**Computed density and mean nearest-neighbour distance of crystals of space group Pm that contain germanium**

Calculations with r2SCAN in the unnamed plane-wave code supplied the density and mean nearest-neighbour distance of the 14 crystals of space group Pm that contain germanium shown in the table. The mean atomic mass is determined by the formula and is independent of the calculations.

| crystal | mean atomic mass (u) | density (g/cm³) | mean nearest-neighbour distance (Å) |
|---|---|---|---|
| Pd3Pt3Si2Ge | 115 | 13.0 | 2.4755 |
| Pt4Si3Ge | 117 | 12.6 | 2.4236 |
| PdIr3Si3Ge | 105 | 11.9 | 2.4119 |
| Ni2Pd2Ir4Si5Ge3 | 91 | 10.5 | 2.4023 |
| NiPd2PtGe4 | 95 | 10.1 | 2.4414 |
| Ni2PdPtGe4 | 89 | 9.9 | 2.3926 |
| Co3PtSi3Ge | 66 | 8.7 | 2.2932 |
| PdRu3Si3Ge | 71 | 8.4 | 2.4335 |
| Ni4Ru4Si5Ge3 | 62 | 7.8 | 2.3591 |
| Co3Ni5Si3Ge5 | 57 | 7.6 | 2.2930 |
| HfSiGe2O8 | 40 | 6.8 | 1.8646 |
| Si6GeSn2PbC6 | 47 | 5.0 | 2.0042 |
| CuAgGe2P2S2 | 55 | 4.6 | 2.2486 |
| Si3Ge5 | 56 | 4.3 | 2.4022 |

The mean nearest-neighbour distance is largest for Pd3Pt3Si2Ge, with 2.4755 Å, and smallest for HfSiGe2O8, with 1.8646 Å. Where the mean nearest-neighbour distance is larger, the mean atomic mass is usually higher too. Si3Ge5 has a larger mean nearest-neighbour distance than Co3PtSi3Ge (2.4022 Å against 2.2932 Å), yet its mean atomic mass is lower, at 56 u against 66 u.